Listed here are volume per atom, density and density of states near the Fermi level for 8 crystals of three elements. The values were obtained from calculations with r2SCAN in VASP. Unlike the other columns, the mean atomic mass follows from the formula alone.

```
crystal   structure  volume per atom (Å³)  density (g/cm³)  mean atomic mass (u)  DOS within 0.2 eV of the Fermi level (states/eV per atom)
RuMo2N3       P-6m2                 10.14              9.1                  55.8                                                      0.532
Nb2AlC     P6_3/mmc                 14.52              6.4                  56.2                                                      0.375
Al3Cu2Ir       Cmmm                 13.09              8.5                  66.7                                                      0.228
AlWMo2     P4_2/mmc                 15.24             11.0                 100.7                                                      0.426
LiIn2Pt     Heusler                 17.56             10.2                 107.9                                                      0.230
GaAg2Pt       F-43m                 16.05             12.4                 120.1                                                      0.312
LiSmHg2     Heusler                 24.19              9.6                 139.6                                                      2.211
Pt4SiGe      P4/mmm                 16.08             15.2                 146.8                                                      0.254
```

Of the listed crystals, Pt4SiGe has the highest density, at 15.2 g/cm³, and Nb2AlC the lowest, at 6.4 g/cm³. In general, the mean atomic mass is higher where the density is higher. Not all crystals follow this pattern. For AlWMo2, the density is 11.0 g/cm³ and thus higher than the 9.6 g/cm³ of LiSmHg2, while the mean atomic mass of AlWMo2 (100.7 u) is lower than that of LiSmHg2 (139.6 u). Density is mean atomic mass divided by volume per atom. For LiSmHg2, the volume per atom is 24.19 Å³, against 15.24 Å³ for AlWMo2, and this difference outweighs the heavier atoms of LiSmHg2. LiSmHg2 is therefore the less dense. The mean density is 12.6 g/cm³ for the 3 crystals that contain platinum and 8.9 g/cm³ for all others.